## Calculated density, formation energy and volume per atom of crystals of space group P-6m2

The table lists the density, formation energy and volume per atom of 11 crystals of space group P-6m2, calculated with PBEsol in ABINIT. Only the mean atomic mass is not a calculated value. It is derived from the formula.

```
crystal    density (g/cm³)  mean atomic mass (u)  formation energy (eV/atom)  volume per atom (Å³)
Sc2GaInO6              5.2                  37.0                       -2.60                 11.92
MgSnO2                 4.7                  43.8                       -1.52                 15.46
Hf2CN                 13.4                  95.7                       -1.36                 11.86
Zr2CN                  7.0                  52.1                       -1.33                 12.30
Nb3VN4                 8.0                  48.2                       -1.31                  9.96
Ti2CN                  4.5                  30.4                       -1.27                 11.32
Nb3MoN4                8.7                  53.8                       -1.10                 10.30
TiW3N4                13.8                  81.9                       -0.79                  9.84
WMoB4                  9.9                  53.8                       -0.43                  9.06
HfAlWC                11.5                 100.3                       -0.41                 14.46
RhRu3                 12.6                 101.5                        0.00                 13.39
```

Of all entries, MgSnO2 reaches the largest volume per atom with 15.46 Å³, while WMoB4 stays at 9.06 Å³, the smallest value listed. The volume per atom and the density show no clear relation in this table. Density in g/cm³ equals 1.6605 times the mean atomic mass in u, divided by the volume per atom in Å³. The mean volume per atom is 10.93 Å³ for the 6 crystals that contain nitrogen and 12.86 Å³ for all others. The volume per atom hardly separates Sc2GaInO6 (11.92 Å³) from Hf2CN (11.86 Å³). The density does, at 5.2 g/cm³ against 13.4 g/cm³.